# Computed effective electron mass, effective hole mass and minimum direct gap for selected crystals that contain tantalum

We calculated the effective electron mass, effective hole mass and minimum direct gap for 10 crystals that contain tantalum with LAK in VASP 6.6.1. The results are given in the table.

| crystal | structure | electron mass (mₑ) | hole mass (mₑ) | minimum direct gap (eV) |
|---|---|---|---|---|
| LiTaCu2Se4 | P-42m | 0.98 | 0.89 | 2.12 |
| Ta2O5 | Pmmn | 0.54 | 2.21 | 3.81 |
| TaRuP | half-Heusler | 0.31 | 0.64 | 1.88 |
| LaTaO4 | P-4m2 | 0.91 | 4.34 | 3.23 |
| YTaGe2O8 | I-4m2 | 1.87 | 2.77 | 4.43 |
| TaRuAs | half-Heusler | 0.22 | 0.64 | 1.29 |
| LuTaO4 | P2/c | 2.23 | 2.26 | 5.09 |
| ScTaSn2O6 | Fm-3m | 0.29 | 0.45 | 2.45 |
| TaSn2BiO6 | R-3 | 1.06 | 0.60 | 2.38 |
| TaRuBi | half-Heusler | 0.16 | 0.66 | 0.97 |

Of all entries, LuTaO4 had the largest minimum direct gap (5.09 eV) and TaRuBi the smallest minimum direct gap (0.97 eV). The table showed a tendency for the minimum direct gap to be larger in crystals whose effective electron mass was larger. This did not hold for TaSn2BiO6 and Ta2O5. Although the effective electron mass was larger for TaSn2BiO6 (1.06 mₑ) than for Ta2O5 (0.54 mₑ), the minimum direct gap of TaSn2BiO6 (2.38 eV) was smaller than that of Ta2O5 (3.81 eV). Averaged over the 6 crystals that contain oxygen, the minimum direct gap was 3.56 eV. The remaining crystals averaged 1.56 eV.